Calculated values for crystals that contain sulfur: band gap, effective electron mass and effective hole mass

For 9 crystals that contain sulfur, the band gap, effective electron mass and effective hole mass were computed with VASP 6.6.1 using LAK. The values are collected in the table below. Relaxation of the crystal structures had been carried out with r2SCAN before the present calculations. The column for mean atomic mass stands apart from the others, being derived from the formula rather than calculated.

\begin{tabular}{lrrrrr}
\hline
crystal & structure & band gap (eV) & electron mass (mₑ) & hole mass (mₑ) & mean atomic mass (u) \\
\hline
SnPb2Se2S & I4mm & 0.437 & 0.235 & 0.2 & 121 \\
Cd6Te4SeS & Cm & 0.959 & 0.115 & 0.3 & 108 \\
KTl2Bi3S6 & C2/m & 1.466 & 0.262 & 0.6 & 106 \\
KHf2BiS6 & P4/mmm & 0.657 & 0.367 & 0.7 & 80 \\
Cd6SeS5 & P3m1 & 1.575 & 0.172 & 0.5 & 76 \\
Zn2SeS & P3m1 & 2.514 & 0.191 & 0.4 & 60 \\
Zn7SeS6 & Imm2 & 2.870 & 0.210 & 0.5 & 52 \\
SnAsPS6 & R3 & 0.674 & 0.339 & 0.5 & 46 \\
Mg3Zn5S8 & Pm & 3.605 & 0.251 & 0.6 & 41 \\
\hline
\end{tabular}

Crystals with a larger effective hole mass tend to have a larger effective electron mass as well. Counter to this trend, the effective hole mass of Cd6SeS5 (0.5 mₑ) is larger than that of SnPb2Se2S (0.2 mₑ), and yet the effective electron mass of Cd6SeS5 (0.172 mₑ) is smaller than that of SnPb2Se2S (0.235 mₑ).

The effective hole mass ranges from 0.2 mₑ for SnPb2Se2S to 0.7 mₑ for KHf2BiS6. The 5 crystals that contain selenium have a mean effective hole mass of 0.4 mₑ, compared with 0.6 mₑ for the rest.